Point defects in crystals that contain fluorine compared by defect formation energy and maximum shift of a host atom

For 9 point defects in crystals that contain fluorine we give the defect formation energy and maximum shift of a host atom. All values were computed with PET-OMat-S+D3(BJ) using UPET.

| crystal | crystal structure | defect | defect formation energy (eV) | max. shift of a host atom (Å) |
|---|---|---|---|---|
| MgF2 | P4_2/mnm | F vacancy, +1.5% biaxial strain in the (001) plane, cell of 23 atoms | 1.7 | 0.03 |
| CaF2 | fluorite | F interstitial, cell of 25 atoms | 6.7 | 0.09 |
| CsCdF3 | cubic perovskite | Cs vacancy, cell of 39 atoms | 5.7 | 0.10 |
| BiSbN2F2 | C2/c | Bi-on-Sb antisite, cell of 24 atoms | 1.8 | 0.20 |
| BaZnAsF | P4/nmm | Ba vacancy, cell of 31 atoms | 5.6 | 0.22 |
| RbBe2BO3F2 | R32 | Be vacancy, cell of 35 atoms | 9.9 | 0.37 |
| ScHF2 | P4/mmm | Cu interstitial, cell of 33 atoms | 1.6 | 0.61 |
| CaZnF4 | I4_1/a | Cu interstitial, cell of 25 atoms | 4.3 | 0.69 |
| KLuF4 | R-3m | Lu vacancy, cell of 23 atoms | 17.4 | 1.73 |

Of all the entries, the Lu vacancy in KLuF4 has the largest maximum shift of a host atom, at 1.73 Å. The smallest is that of the F vacancy in MgF2, at 0.03 Å. No consistent trend connects the maximum shift of a host atom with the defect formation energy in the table.